In this exercise we work with 14 cadmium-doped crystals, whose distance to the site's neighbours, maximum gap near the Fermi level and change in volume per atom were computed at the PBE level in the unnamed code.

| crystal | crystal structure | defect | mean distance to neighbours (Å) | max. gap near the Fermi level (eV) | change in volume (%) |
|---|---|---|---|---|---|
| LaYAl2O6 | Imm2 | Cd-doped, cell of 40 atoms | 2.168 | 3.94 | 4.45 |
| KZnF3 | cubic perovskite | Cd-doped, cell of 40 atoms | 2.213 | 3.56 | 2.83 |
| MgZnSiGeO6 | R3 | Cd-doped, cell of 40 atoms | 2.265 | 3.03 | 2.58 |
| ZnSb2O4 | P4_2/mbc | Cd-doped, cell of 28 atoms | 2.298 | 2.69 | 3.81 |
| NaLaO2 | I4_1/amd | Cd-doped, cell of 32 atoms | 2.517 | 1.77 | 1.28 |
| Sc3In2N5 | C2/m | Cd-doped, cell of 30 atoms | 2.395 | 1.70 | 0.33 |
| Y3In2N5 | R-3m | Cd-doped, cell of 30 atoms | 2.478 | 1.61 | 0.51 |
| Sc4In3N7 | C2/m | Cd-doped, cell of 28 atoms | 2.407 | 1.40 | 0.45 |
| Sc4AlInN6 | C2/m | Cd-doped, cell of 24 atoms | 2.335 | 1.11 | 1.40 |
| AlAgSe2 | I2_12_12_1 | Cd-doped, −1.5% biaxial strain in the (100) plane, cell of 32 atoms | 2.737 | 0.97 | 1.33 |
| Ga2MoO6 | P4_2/mnm | Cd-doped, cell of 36 atoms | 2.242 | 0.92 | 4.29 |
| TlI | I4/mmm | Cd-doped, +1% biaxial strain in the (001) plane, cell of 32 atoms | 3.454 | 0.91 | -0.70 |
| NaMnO2 | P2/c | Cd-doped, cell of 32 atoms | 2.369 | 0.77 | 1.35 |
| Cs6InAs3 | P2_1/m | Cd-doped, cell of 40 atoms | 2.700 | 0.40 | -0.10 |

If the rows are compared pairwise, the one with the larger distance to the site's neighbours usually has the smaller change in volume per atom. Against the tendency, Cd-doped AlAgSe2 combines a larger distance to the site's neighbours than Cd-doped Sc3In2N5 (2.737 Å against 2.395 Å) with a change in volume per atom that is larger (1.33 % against 0.33 %). Cd-doped NaLaO2 and Cd-doped Sc4In3N7 do not follow the tendency either. Here Cd-doped NaLaO2 has the larger distance to the site's neighbours, at 2.517 Å against 2.407 Å for Cd-doped Sc4In3N7, while its change in volume per atom is larger, with 1.28 % against 0.45 %. If only the 6 crystals that contain oxygen are taken, the mean change in volume per atom is 2.96 %. Without them it is 0.76 %.